Crystals that contain sulfur and their effective hole mass and effective electron mass

We calculated effective hole mass and effective electron mass for 8 crystals that contain sulfur with PBE+D3(BJ), using VASP, and put the results in the table below. Just to be clear, the mean atomic mass comes from the formula, not from the calculations.

```
crystal       structure  hole mass (mₑ)  electron mass (mₑ)  mean atomic mass (u)
InSbS3             C2/m             0.7               0.359                  66.6
BiSbTeSeS           R3m             0.3               0.160                 113.9
Ga6Se5S              Cm             0.2               0.119                  70.4
Sb4Se5S          Pmn2_1             1.0               0.381                  91.4
Sn4Se5S3             Cm             0.8               0.401                  80.5
Ge2SeS3              Cm             1.5               0.560                  53.4
W2Mo2Te5SeS2         Pm             1.5               0.446                 111.7
Sn4Se5S3             Pm             0.7               0.292                  80.5
```

Roughly speaking, crystals with a larger effective electron mass tend to have a larger effective hole mass too. It doesn't hold for Sn4Se5S3 (Cm) compared with Sb4Se5S. Its effective electron mass is larger (0.401 mₑ against 0.381 mₑ), yet its effective hole mass, at 0.8 mₑ, is smaller than that of Sb4Se5S, at 1.0 mₑ.